# Values of work function and density of states near the Fermi level in films with (110) faces

For 20 films with (110) faces, the work function and density of states near the Fermi level given below were calculated with PBEsol using VASP 6.6.1. Before these calculations, the structures had been relaxed using PBE.

```
crystal          crystal structure                     film  work function (eV)  DOS within 0.2 eV of the Fermi level (states/eV per atom)
LiMgHgPd(110)                F-43m                    9.2 Å               4.088                                                       0.45
Zn2NiCu(110)                P4/mmm                    7.7 Å               4.582                                                       0.41
AlNi(110)                        –  14 Å, Al at the surface               4.844                                                       0.51
LiGa2Ru(110)               Heusler                    6.4 Å               4.405                                                       0.49
TiTaRu2(110)                P4/mmm                    8.8 Å               4.659                                                       0.73
FeCoNi2Si4(110)                  –   9 Å, Fe at the surface               4.926                                                       0.73
AlCo(110)                CsCl type                   10.1 Å               4.938                                                       0.63
Ti2Ag(110)                  I4/mmm                   10.4 Å               3.909                                                       1.51
Li3Al2Fe3(110)                   –   8 Å, Li at the surface               3.516                                                       0.77
FeRh(110)                CsCl type                    8.5 Å               4.905                                                       0.86
NiSi2(110)                fluorite                    7.7 Å               4.696                                                       0.27
AlRh(110)                CsCl type                    6.4 Å               4.852                                                       0.48
MnAl2Ni(110)                P4/mmm                    7.9 Å               4.708                                                       0.54
TaVC2(110)                  P4/mmm                    6.5 Å               3.889                                                       0.68
MgHf2IN3(110)               P4/mmm                   11.2 Å               4.856                                                       0.30
YCu(110)                 CsCl type                   14.7 Å               3.302                                                       0.76
PdIr(110)                   P4/mmm                    9.7 Å               5.369                                                       1.53
VAl(110)                    P4/mmm                    7.6 Å               4.319                                                       0.79
WMoSi4(110)                 P4/mmm                    9.1 Å               4.390                                                       0.48
WMo(110)                         –    9 Å, W at the surface               4.955                                                       0.78
```

- Of all entries, the largest work function belongs to PdIr(110) (5.369 eV) and the smallest work function to YCu(110) (3.302 eV).
- In these crystals, the density of states near the Fermi level and the work function do not appear to be related in any clear way.
- A mean work function of 4.003 eV applies to the 3 crystals that contain lithium, while the rest average 4.594 eV.